What you see in the table are the lattice parameters a of 17 crystals with the cubic perovskite structure, calculated with PBE using VASP 6.6.1. Unlike the other columns, the mean atomic mass is fixed by the formula alone.

```json
[
  {"crystal": "ScTiTe3", "a (Å)": 5.321, "mean atomic mass (u)": 95},
  {"crystal": "WGeCl3", "a (Å)": 4.976, "mean atomic mass (u)": 73},
  {"crystal": "RuMoGe3", "a (Å)": 4.683, "mean atomic mass (u)": 83},
  {"crystal": "SnAsTe3", "a (Å)": 5.493, "mean atomic mass (u)": 115},
  {"crystal": "CrBiF3", "a (Å)": 4.667, "mean atomic mass (u)": 64},
  {"crystal": "BaCeO3", "a (Å)": 4.474, "mean atomic mass (u)": 65},
  {"crystal": "NbPdRe3", "a (Å)": 4.617, "mean atomic mass (u)": 152},
  {"crystal": "WMoSe3", "a (Å)": 4.827, "mean atomic mass (u)": 103},
  {"crystal": "NbVTe3", "a (Å)": 5.402, "mean atomic mass (u)": 105},
  {"crystal": "CaDyAs3", "a (Å)": 5.196, "mean atomic mass (u)": 85},
  {"crystal": "RbCrBr3", "a (Å)": 5.387, "mean atomic mass (u)": 75},
  {"crystal": "BaTiO3", "a (Å)": 4.032, "mean atomic mass (u)": 47},
  {"crystal": "TlCuI3", "a (Å)": 5.550, "mean atomic mass (u)": 130},
  {"crystal": "GeSnSe3", "a (Å)": 5.254, "mean atomic mass (u)": 86},
  {"crystal": "InPtCl3", "a (Å)": 4.978, "mean atomic mass (u)": 83},
  {"crystal": "BaAgF3", "a (Å)": 4.569, "mean atomic mass (u)": 60},
  {"crystal": "GaInPb3", "a (Å)": 5.855, "mean atomic mass (u)": 161}
]
```

As a rough pattern, crystals with a larger lattice parameter a also tend to have a higher mean atomic mass, though not every pair follows it. RbCrBr3 and NbPdRe3 go against the trend. RbCrBr3 has the larger lattice parameter a of the two (5.387 Å versus 4.617 Å), but its mean atomic mass of 75 u is lower than the 152 u we get for NbPdRe3. NbPdRe3 and BaAgF3 have nearly the same lattice parameter a, 4.617 Å and 4.569 Å, but their mean atomic mass differs clearly: 152 u against 60 u. The lattice parameter a spans from 4.032 Å for BaTiO3 up to 5.855 Å for GaInPb3.